**Table of mean nearest-neighbour distance and band gap for films that contain oxygen**

Below you find the mean nearest-neighbour distance and band gap of 6 films that contain oxygen. None of these values were measured. They were calculated with HSE06 in the unnamed plane-wave code.

<table>
<tr><th>crystal</th><th>crystal structure</th><th>film</th><th>mean nearest-neighbour distance (Å)</th><th>band gap (eV)</th></tr>
<tr><td>RbReO4(001)</td><td>I4_1/a</td><td>13.0 Å</td><td>1.928</td><td>6.0</td></tr>
<tr><td>ThZrTiO6(010)</td><td>Cm</td><td>5.8 Å</td><td>1.941</td><td>5.0</td></tr>
<tr><td>Li3AlGa2O6(010)</td><td>Cm</td><td>4.6 Å</td><td>1.761</td><td>3.9</td></tr>
<tr><td>Mg2ZnCdO4(11-20)</td><td>P3m1</td><td>5.0 Å</td><td>1.933</td><td>3.1</td></tr>
<tr><td>SrSnO3(001)</td><td>Pnma</td><td>8.6 Å</td><td>2.101</td><td>2.9</td></tr>
<tr><td>SnO2(101)</td><td>rutile</td><td>10.7 Å</td><td>2.017</td><td>2.3</td></tr>
</table>

A pattern appears when we sort by mean nearest-neighbour distance. As the mean nearest-neighbour distance becomes larger, the band gap mostly becomes smaller. Some crystals may break the pattern. Take RbReO4(001) and Li3AlGa2O6(010) as a counterexample. Their mean nearest-neighbour distance values are 1.928 Å and 1.761 Å. Their band gap values are 6.0 eV and 3.9 eV. So RbReO4(001) has the larger mean nearest-neighbour distance, but its band gap is larger.